For each of 10 crystals with the cubic perovskite structure, we calculated the density and lattice parameter a with vdW-DF-C09, using SIESTA, and the results are collected in the table below.

```
crystal  density (g/cm³)   a (Å)
CsCdCl3              4.1  5.2188
SrSnO3               6.1  4.0956
BaPbO3               8.0  4.3271
LuGaO3               8.9  3.7902
LaGaO3               7.3  3.8847
RbCdCl3              3.6  5.1866
KCdCl3               3.1  5.1702
PbTiO3               8.2  3.9366
NaTaO3               6.8  3.9518
AgNbO3               6.6  3.9632
```

- The lattice parameter a ranges from 3.7902 Å for LuGaO3 up to 5.2188 Å for CsCdCl3.
- A higher density and a smaller lattice parameter a tend to go together in these crystals, even if not every crystal fits the pattern.
- Not every pair follows this pattern. Compare CsCdCl3 and KCdCl3: CsCdCl3 has the higher density, 4.1 g/cm³ to 3.1 g/cm³, and still its lattice parameter a, 5.2188 Å, is larger than the 5.1702 Å of KCdCl3.
- We see a further exception when BaPbO3 is compared with NaTaO3. Here BaPbO3 has the higher density, 8.0 g/cm³ against 6.8 g/cm³ for NaTaO3. Its lattice parameter a, however, is larger: 4.3271 Å for BaPbO3 and 3.9518 Å for NaTaO3.
- Averaged over the 3 crystals that contain cadmium, the lattice parameter a is 5.1919 Å. For the remaining crystals the average is 3.9927 Å.